## Crystals of three elements: bulk modulus, maximum zone-centre phonon frequency without LO shift, transverse speed of sound and mean nearest-neighbour distance

Here we look at 9 crystals of three elements. For each one, the table gives the bulk modulus, maximum zone-centre phonon frequency without LO shift, transverse speed of sound and mean nearest-neighbour distance, calculated with PET-OMAD-S using UPET.

```
crystal     structure  bulk modulus (GPa)  max. phonon at Γ, no LO shift (cm⁻¹)  transverse speed of sound (km/s)  mean nearest-neighbour distance (Å)
NbAlO4           C2/c               223.1                                   760                             4.245                               1.8593
Ti3Ta2Al11       P4mm               112.8                                   347                             3.728                               2.7479
NbWC           Pmn2_1               263.1                                   673                             3.224                               2.1271
ZrHf3Si4           Pm               142.3                                   397                             3.089                               2.5742
Hf3Ga2Cu4       P-62m               130.9                                   233                             2.394                               2.5143
VCu3S4          I-42m                94.0                                   432                             2.079                               2.2104
AlIn3Sb4        P-43m                41.9                                   285                             2.012                               2.7347
InPd2Ge        Pmn2_1               120.3                                   234                             1.964                               2.5669
GeSn2Pb          P3m1                40.3                                   198                             1.480                               2.7272
```

There is a tendency in the table: where the bulk modulus is higher, the transverse speed of sound is usually higher as well. It is a tendency, not a strict law, so some crystals may not follow it. One exception is given by ZrHf3Si4 and Ti3Ta2Al11, with values of bulk modulus of 142.3 GPa and 112.8 GPa and values of transverse speed of sound of 3.089 km/s and 3.728 km/s. Here the crystal with the higher bulk modulus, ZrHf3Si4, has the lower transverse speed of sound. The bulk modulus spans a range from 40.3 GPa for GeSn2Pb up to 263.1 GPa for NbWC. These are the lowest and highest values in the table.